Using HSE06 in VASP 6.6.1, the band gaps were calculated for 9 crystals of space group R-3m, and the results are tabulated below. Structures come from an earlier relaxation with PBEsol. Mean atomic masses are given for reference and follow from the formulae.

| crystal | band gap (eV) | mean atomic mass (u) |
|---|---|---|
| NiO | 4.54 | 37.3 |
| K4ScTaCl12 | 2.77 | 44.9 |
| NaYSe2 | 2.71 | 67.5 |
| Y2Al3In3N8 | 2.33 | 44.7 |
| NaBiS2 | 2.16 | 74.0 |
| Ba2NCl | 1.89 | 81.0 |
| Mg6As3P | 1.33 | 40.2 |
| Sb | 0.00 | 121.8 |
| AgSbTe2 | 0.00 | 121.2 |

As a tendency, a larger band gap goes with a lower mean atomic mass. NaYSe2 and Mg6As3P run against this: NaYSe2 has the larger band gap (2.71 eV against 1.33 eV), yet its mean atomic mass is higher, 67.5 u against 40.2 u.